In this example, GPAW and PBE were used to calculate the density of states near the Fermi level, work function, maximum atomic spin moment and surface energy for 11 films with (100) faces, and the results are collected in the table below.

| crystal | crystal structure | film | DOS within 0.2 eV of the Fermi level (states/eV per atom) | work function (eV) | max. spin moment of an atom (μB) | surface energy (J/m²) |
|---|---|---|---|---|---|---|
| NaMnP(100) | P4/nmm | 7.5 Å | 0.64 | 3.3 | 2.7 | 1.0 |
| TaMn(100) | Cmmm | 6.4 Å | 0.92 | 3.7 | 3.5 | 2.4 |
| MgMn2Ir(100) | Ama2 | 6.7 Å | 1.05 | 4.2 | 3.6 | 1.4 |
| Mn2SiGe(100) | P2_1 | 9.2 Å | 0.62 | 4.3 | 2.8 | 1.5 |
| MnGeSn(100) | P4/nmm | 10.8 Å | 0.68 | 4.3 | 2.8 | 0.6 |
| Co3Ag(100) | I4/mmm | 3.7 Å | 1.09 | 4.5 | 1.8 | 1.4 |
| CrGeTe2(100) | Pnnm | 10.2 Å | 0.29 | 4.5 | 3.5 | 0.3 |
| CoCu(100) | C2/m | 14.4 Å | 0.96 | 4.9 | 1.7 | 1.7 |
| Ni3Pd(100) | Pmmn | 6.3 Å | 2.03 | 5.1 | 0.9 | 1.6 |
| VO2(100) | rutile | 6.9 Å | 0.41 | 5.8 | 1.5 | 0.5 |
| PtRuO4(100) | Cmmm | 6.4 Å | 0.60 | 6.3 | 0.6 | 1.1 |

Looking down the column, MgMn2Ir(100) has the largest maximum atomic spin moment in the table (3.6 μB), while PtRuO4(100) has the smallest (0.6 μB). One trend stands out: when the maximum atomic spin moment is larger, the work function is in most cases smaller. Not every pair follows it. Compare CrGeTe2(100) and NaMnP(100): the maximum atomic spin moment of CrGeTe2(100) is 3.5 μB, that of NaMnP(100) is 2.7 μB, but for the work function we find 4.5 eV for CrGeTe2(100) and 3.3 eV for NaMnP(100), so the work function of CrGeTe2(100) is larger. If we average separately, the 5 crystals that contain manganese reach a mean maximum atomic spin moment of 3.1 μB, and the rest reach 1.7 μB.